**Table of minimum direct gap, Poisson's ratio, effective hole mass and bulk modulus for crystals that contain calcium**

Values of minimum direct gap, Poisson's ratio, effective hole mass and bulk modulus for 7 crystals that contain calcium follow. They were calculated with PBEsol in VASP 6.6.1.

```
crystal     structure  minimum direct gap (eV)  Poisson's ratio  hole mass (mₑ)  bulk modulus (GPa)
CaCd2P2         P-3m1                    0.889            0.252           0.174                  64
CaAg2S2         P-3m1                    0.773            0.313           0.357                  71
CaSe         P6_3/mmc                    2.455            0.370           0.394                  40
SrCa2Sb2        P-3m1                    1.748            0.277           0.405                  32
CaBr2            Pnnm                    4.500            0.294           0.864                  21
CaMg2Hg3O6       C2/m                    2.326            0.375           1.252                  92
CaMg2CdO4          Cm                    1.929            0.371           2.478                 101
```

Of all entries, CaMg2Hg3O6 has the highest Poisson's ratio and CaCd2P2 the lowest Poisson's ratio, at 0.375 and 0.252. A larger effective hole mass tends to go with a higher Poisson's ratio, with some exceptions.

SrCa2Sb2 is an exception: its effective hole mass is larger than that of CaAg2S2 (0.405 mₑ against 0.357 mₑ), yet its Poisson's ratio is lower (0.277 against 0.313). Likewise, CaBr2 has a larger effective hole mass than CaSe (0.864 mₑ against 0.394 mₑ), and its Poisson's ratio (0.294) is nonetheless lower than that of CaSe (0.370).